### Films with (10-10) faces that contain nitrogen: work function and surface energy

Shown below are 14 films with (10-10) faces that contain nitrogen with their work function and surface energy. All values were calculated with PBEsol using GPAW.

| crystal | crystal structure | film | work function (eV) | surface energy (J/m²) |
|---|---|---|---|---|
| TaMoN2(10-10) | P-3m1 | 5.0 Å | 4.67 | 2.2 |
| Zr2CN(10-10) | R-3m | 3.8 Å | 2.59 | 2.8 |
| YSc2N3(10-10) | P-3m1 | 11.3 Å | 3.66 | 3.2 |
| Zr2NbN3(10-10) | P-3m1 | 5.5 Å | 3.78 | 2.7 |
| Zr3CN2(10-10) | P-3m1 | 5.6 Å | 3.57 | 3.0 |
| ZrTaN2(10-10) | P-3m1 | 7.8 Å | 3.96 | 1.9 |
| WN(10-10) | NiAs type | 9.8 Å | 4.58 | 2.3 |
| ZrTi2N3(10-10) | P-3m1 | 5.3 Å | 4.10 | 3.0 |
| VMoN2(10-10) | P-3m1 | 4.8 Å | 4.75 | 2.6 |
| Ta2NbN3(10-10) | P-62m | 4.5 Å | 4.61 | 3.7 |
| ZrTiN2(10-10) | R-3m | 4.5 Å | 3.95 | 3.0 |
| LuSc2N3(10-10) | P-3m1 | 5.6 Å | 3.86 | 3.4 |
| Nb2N3(10-10) | P-3m1 | 7.8 Å | 3.71 | 2.3 |
| HfN(10-10) | NiAs type | 8.1 Å | 3.80 | 2.4 |

The highest surface energy in the table belongs to Ta2NbN3(10-10) (3.7 J/m²), the lowest to ZrTaN2(10-10) (1.9 J/m²). Knowing the surface energy of a crystal in this table says little about its work function.